This table collects calculated lattice parameter a and maximum zone-centre phonon frequency without LO shift for 6 crystals with the rock-salt structure, obtained with vdW-DF-C09 in SIESTA.

```
crystal	a (Å)	max. phonon at Γ, no LO shift (cm⁻¹)
InN	4.69	281.05
SnBi	6.30	77.11
TiN	4.22	542.34
NbN	4.40	404.41
MgO	4.24	391.81
GaBi	5.95	108.22
```

The maximum zone-centre phonon frequency without LO shift ranges from 77.11 cm⁻¹ for SnBi to 542.34 cm⁻¹ for TiN. Crystals with a larger lattice parameter a tend to have a lower maximum zone-centre phonon frequency without LO shift. Compared with MgO, NbN goes against the tendency. Its lattice parameter a is larger (4.40 Å against 4.24 Å), but its maximum zone-centre phonon frequency without LO shift is higher (404.41 cm⁻¹ against 391.81 cm⁻¹).